Computed volume per atom and effective hole mass of selected crystals that contain niobium

This table lists the volume per atom and effective hole mass of 7 crystals that contain niobium, calculated with MS2 in VASP. Mean atomic masses are derived from the formulas and do not depend on the calculations.

```
crystal     structure  mean atomic mass (u)  volume per atom (Å³)  hole mass (mₑ)
Li2TaNbO6        P4/m                    38                 11.28             1.7
KLiNb2O6          R32                    33                 11.96             1.9
NbAlPb2O6        Pmm2                    63                 12.30             0.5
ScNbPb2O6        Amm2                    65                 13.93             0.6
LiNbS3            R3c                    39                 19.30             0.8
K4Ta3NbS12        R3m                    59                 23.45             0.7
KNbS3             R3m                    46                 23.86             0.7
```

Crystals with a larger effective hole mass tend to have a lower mean atomic mass, although the relation is not strict. One case that departs from this is ScNbPb2O6, whose effective hole mass of 0.6 mₑ exceeds the 0.5 mₑ of NbAlPb2O6, while its mean atomic mass of 65 u is higher than the 63 u of NbAlPb2O6. Averaged over the 3 crystals that contain lithium, the effective hole mass is 1.5 mₑ, while the remaining crystals average 0.6 mₑ.